A table of minimum direct gaps for crystals of space group Imma

For 8 crystals of space group Imma, the minimum direct gaps were calculated with LDA using SIESTA, and the results are given below. The mean atomic mass in the table is not a calculated result but follows directly from the formula.

| crystal | mean atomic mass (u) | minimum direct gap (eV) |
|---|---|---|
| ZnCdSnO4 | 51.50 | 0.4 |
| SrSnO3 | 50.87 | 1.9 |
| MgSn2O4 | 46.53 | 1.5 |
| Mg2PtO4 | 43.96 | 1.1 |
| Mg2HfO4 | 41.59 | 4.3 |
| Mg2ZrO4 | 29.12 | 3.9 |
| MgSi2O4 | 20.64 | 1.9 |
| MgAl2O4 | 20.32 | 4.9 |

As a tendency, the mean atomic mass decreases as the minimum direct gap increases, so crystals with a larger minimum direct gap mostly show a lower mean atomic mass. SrSnO3 and Mg2PtO4 break the pattern. The minimum direct gap is 1.9 eV for SrSnO3 and 1.1 eV for Mg2PtO4, yet the mean atomic mass of SrSnO3, 50.87 u, is higher than the 43.96 u of Mg2PtO4. The largest minimum direct gap belongs to MgAl2O4, at 4.9 eV, while ZnCdSnO4 has the smallest, at 0.4 eV.